We calculated the mean nearest-neighbour distance, minimum direct gap and surface energy of 10 films that contain phosphorus. The method was PBE. The calculations ran in GPAW.

```
crystal         crystal structure    film  mean nearest-neighbour distance (Å)  minimum direct gap (eV)  surface energy (J/m²)
InBP2(11-20)                  R3m   7.4 Å                                2.096                    0.791                   0.10
K4ZnP2(11-20)                R-3m  11.3 Å                                2.784                    0.573                   0.29
B2PN(11-20)                   R3m   7.3 Å                                1.636                    0.847                   0.48
InP(10-10)               wurtzite  10.9 Å                                2.533                    0.967                   0.52
ZnGeP2(110)                 I-42d   3.9 Å                                2.279                    1.367                   0.58
BaCd2P2(11-20)              P-3m1   6.7 Å                                2.728                    0.508                   0.58
CdP2(010)                  Pna2_1   5.5 Å                                2.345                    0.893                   0.62
Al3As2P(11-20)               P3m1   8.0 Å                                2.406                    1.425                   0.74
AlP(110)              zinc blende  15.5 Å                                2.366                    1.672                   0.90
Al5AsP4(100)                  I-4  13.2 Å                                2.369                    0.973                   1.46
```

Crystals with a larger minimum direct gap mostly have a higher surface energy as well. An exception is B2PN(11-20). Its minimum direct gap of 0.847 eV is larger than the 0.508 eV of BaCd2P2(11-20). Its surface energy of 0.48 J/m² is lower than the 0.58 J/m² of BaCd2P2(11-20). The largest minimum direct gap in the table belongs to AlP(110), at 1.672 eV. The smallest belongs to BaCd2P2(11-20), at 0.508 eV. Split the table into two groups. The 3 crystals that contain aluminium have a mean minimum direct gap of 1.357 eV. The rest have a mean of 0.849 eV.